The table below collects the band gap, mean nearest-neighbour distance and formation energy for 12 crystals of space group Cmc2_1 that contain sulfur, computed with r2SCAN in the unnamed code. The mean atomic mass column isn't a calculated result, since it simply follows from the formula.

```
crystal,band gap (eV),mean nearest-neighbour distance (Å),formation energy (eV/atom),mean atomic mass (u)
Ag5PS4,1.16,2.36,-0.16,69.9
Ag5SbS4,1.01,2.49,-0.20,78.9
Cu2GeSe2S,0.31,2.30,-0.32,65.0
Ag2SnSeS2,0.46,2.47,-0.32,79.6
CdHg2SeS2,0.27,2.57,-0.42,109.4
CdHg2S3,0.43,2.55,-0.42,101.6
Cu2SiS3,1.54,2.17,-0.57,41.9
Cd2HgS3,1.01,2.55,-0.63,86.9
Zn2CdSeS2,2.01,2.39,-0.90,64.4
Mg2ZnSe2S,3.13,2.42,-1.31,50.7
Mg2CdSeS2,2.95,2.49,-1.34,50.7
Ti2SN2,1.57,1.98,-1.47,31.2
```

Broadly, crystals with a higher mean atomic mass have a smaller band gap, though not every pair follows this. One exception is Cd2HgS3 against Cu2GeSe2S: Cd2HgS3 has the higher mean atomic mass (86.9 u against 65.0 u), yet its band gap is larger, 1.01 eV against 0.31 eV.